## Calculated mean nearest-neighbour distance and formation energy of crystals of space group C2/m

The table below gives the calculated mean nearest-neighbour distance and formation energy of 13 crystals of space group C2/m, obtained with PBEsol in Quantum ESPRESSO.

| crystal | mean nearest-neighbour distance (Å) | formation energy (eV/atom) |
|---|---|---|
| HfNb | 2.85 | 0.19 |
| W5Te8 | 2.69 | 0.14 |
| Ni2Cu3 | 2.47 | 0.02 |
| PtRu2 | 2.61 | 0.01 |
| HfSi3Se8 | 2.45 | −0.38 |
| BaSb2 | 3.18 | −0.67 |
| Sr2SiCN4 | 1.70 | −0.70 |
| Ba2Cu3AgO4 | 1.99 | −1.32 |
| ZrHfV4N6 | 2.03 | −1.39 |
| NaLi2Co3O6 | 1.96 | −1.49 |
| Na2GaCoO4 | 2.05 | −1.63 |
| ZrTiN2 | 2.15 | −1.91 |
| LaAlCu2O4 | 1.89 | −2.04 |

At the top end, HfNb reaches a formation energy of 0.19 eV/atom, and at the bottom end LaAlCu2O4 has −2.04 eV/atom. In most cases a crystal with a higher formation energy also has a larger mean nearest-neighbour distance. Compare Sr2SiCN4 and ZrTiN2: −0.70 eV/atom against −1.91 eV/atom for the formation energy, but 1.70 Å against 2.15 Å for the mean nearest-neighbour distance, so the mean nearest-neighbour distance of Sr2SiCN4 is smaller despite its higher formation energy. The 4 crystals that contain oxygen have a mean formation energy of −1.62 eV/atom, against −0.52 eV/atom for the rest.